# Results: change in volume per atom and distance to the site's neighbours of point defects in crystals that contain silicon

This section reports the change in volume per atom and distance to the site's neighbours of 10 point defects in crystals that contain silicon. The values were calculated with GPAW, using PBEsol.

| crystal | crystal structure | defect | change in volume (%) | mean distance to neighbours (Å) |
|---|---|---|---|---|
| CoSi | P2_13 | Sn-doped, cell of 32 atoms | 2.721 | 2.6230 |
| NiSi | P2_13 | 25% Bi | 20.053 | 2.7433 |
| Si3Ge5Sn2 | R3m | As-doped, cell of 30 atoms | 0.465 | 2.5649 |
| SiGe2 | P3m1 | 2.78% As, +4.5% biaxial strain in the (0001) plane | -0.166 | 2.5323 |
| Si3Sn2 | C2/m | 12.5% In | -0.211 | 2.6247 |
| Si3Ge8Sn5 | Pm | 6.25% P | -0.376 | 2.5196 |
| Si3Ge2 | Imm2 | Mg-doped, cell of 30 atoms | 1.790 | 2.5585 |
| Si3Ge5 | P-43m | 16.7% Ga | 0.938 | 2.4249 |
| Si2Sn | Cm | 25% C | -13.141 | 2.1437 |
| Si4Ge9Sn3 | P3m1 | 8.33% B | -1.977 | 2.2155 |

In general, the change in volume per atom is larger where the distance to the site's neighbours is larger. Compare Si3Sn2 with 12.5% In and Mg-doped Si3Ge2: the distance to the site's neighbours is larger for Si3Sn2 with 12.5% In (2.6247 Å against 2.5585 Å), whereas the change in volume per atom of Si3Sn2 with 12.5% In is smaller (-0.211 % against 1.790 %). This does not follow the tendency. Averaged over the 5 crystals that contain tin, the distance to the site's neighbours is 2.4137 Å. For the remaining crystals the mean is 2.5764 Å.